This table gives calculated values of mean nearest-neighbour distance, work function and maximum atomic spin moment for 10 films that contain copper. The calculations were done with PBEsol in GPAW.

| crystal | crystal structure | film | mean nearest-neighbour distance (Å) | work function (eV) | max. spin moment of an atom (μB) |
|---|---|---|---|---|---|
| CoNi2CuIr(001) | – | 12 Å, Ir at the surface | 2.442 | 5.477 | 1.691 |
| CoCu2(111) | fluorite | 12.5 Å | 2.324 | 4.932 | 1.543 |
| Co2NiCu(100) | I4/mmm | 3.4 Å | 2.333 | 4.798 | 1.815 |
| Co4CuPd(110) | – | 7 Å, Cu at the surface | 2.369 | 4.764 | 1.869 |
| NiCu(001) | P4/nmm | 14.1 Å | 2.453 | 4.744 | 0.423 |
| CoCu(11-20) | R-3m | 4.9 Å | 2.372 | 4.534 | 1.823 |
| Ni2Cu(100) | I4/mmm | 4.9 Å | 2.375 | 4.515 | 0.667 |
| CoNiCu(100) | Imm2 | 3.7 Å | 2.333 | 4.510 | 1.902 |
| MnCu2Sn(100) | Ama2 | 4.3 Å | 2.576 | 4.448 | 3.557 |
| TiCoCu(001) | – | 9 Å, Co at the surface | 2.367 | 4.340 | 0.721 |

For these crystals, the work function and the mean nearest-neighbour distance do not appear to be related in any clear way.